Computed formation energy, net spin moment per atom and density of selected crystals of space group P-6m2

This table collects calculated formation energy, net spin moment per atom and density for 7 crystals of space group P-6m2. All values come from PBE+D3(BJ) calculations carried out in VASP.

```
crystal,formation energy (eV/atom),net moment per atom (μB),density (g/cm³)
VBiSe4,-0.23,0.164,6.9
VSbTe4,-0.06,0.153,7.1
VBiTe4,-0.07,0.139,7.9
VBiS4,-0.32,0.134,5.4
VGaSe2O2,-0.95,0.078,5.7
VW2MoSe8,-0.62,0.071,8.1
Re3WSe4S4,-0.37,0.017,9.1
```

As a rule, though not without exceptions, the crystals whose net spin moment per atom is larger also have the higher formation energy. One exception is VGaSe2O2: its net spin moment per atom of 0.078 μB is larger than the 0.017 μB of Re3WSe4S4, but its formation energy, -0.95 eV/atom, is lower than that of Re3WSe4S4, -0.37 eV/atom.